The table lists surface energy and work function for 9 films with (110) faces that contain copper, calculated with PBEsol in Quantum ESPRESSO.

```
crystal       crystal structure   film  surface energy (J/m²)  work function (eV)
ScZrCu2(110)             P4/mmm  9.0 Å                    1.5                3.68
Al7Cu(110)                 Pmmm  4.6 Å                    1.0                4.28
MgCuSn(110)        half-Heusler  8.7 Å                    1.0                4.32
CuSn4(110)                 Ccce  5.5 Å                    0.5                4.34
Al3Cu(110)               P4/mmm  9.8 Å                    1.3                4.51
Al4Cu(110)               I4/mmm  6.0 Å                    1.2                4.53
AlNiCu2(110)              F-43m  8.1 Å                    1.8                4.86
Al2CuIr(110)             P4/mmm  4.2 Å                    1.7                4.88
Ni2Cu3(110)              I4/mmm  7.0 Å                    2.2                4.91
```

Crystals with a higher surface energy tend to have a larger work function. Not every pair fits. Although the surface energy of ScZrCu2(110) is higher than that of CuSn4(110) (1.5 J/m², 0.5 J/m²), its work function, 3.68 eV, is smaller than the 4.34 eV of CuSn4(110).